Here are the volume per atom, density and formation energy I calculated for 12 crystals that contain carbon, using rev-vdW-DF2 as implemented in CP2K. The column with the mean atomic mass needs no calculation, as it is fixed by the formula.

```
crystal      structure  mean atomic mass (u)  volume per atom (Å³)  density (g/cm³)  formation energy (eV/atom)
TiSi2C3           Imm2                    23                11.375              3.4                       0.226
Si2GeC            P3m1                    35                15.599              3.7                       0.341
Si5Ge2C3          P3m1                    32                14.225              3.8                       0.298
Si3GeC4           P3m1                    26                11.163              3.8                       0.063
Ge2Sn5C3          P3m1                    77                21.761              5.9                       0.765
GeSn5C4           P3m1                    71                19.057              6.2                       0.842
HgGeB2C         Pmn2_1                    61                14.959              6.8                       0.555
Ti3Al2W3C4       P-3m1                    66                12.290              9.0                      -0.560
Ta2Nb3WC3N3       P31m                    75                10.682             11.7                      -0.917
TaMoCN              Cm                    76                10.655             11.8                      -0.798
Ta2NbC3          P-3m1                    82                11.142             12.2                      -0.736
Ta2MoCN2          Amm2                    83                11.297             12.2                      -0.969
```

GeSn5C4 comes out with the highest formation energy in the table (0.842 eV/atom), and Ta2MoCN2 with the lowest formation energy (-0.969 eV/atom). The formation energy follows the volume per atom fairly well, in the sense that crystals whose volume per atom is larger mostly have a higher formation energy too.

Not every pair fits, though. Ta2MoCN2 has a volume per atom of 11.297 Å³ and TaMoCN one of 10.655 Å³, so Ta2MoCN2 is the one with the larger volume per atom, and still its formation energy of -0.969 eV/atom is lower than the -0.798 eV/atom of TaMoCN. Averaged over the 4 crystals that contain tantalum, the formation energy is -0.855 eV/atom, compared with 0.316 eV/atom for the rest.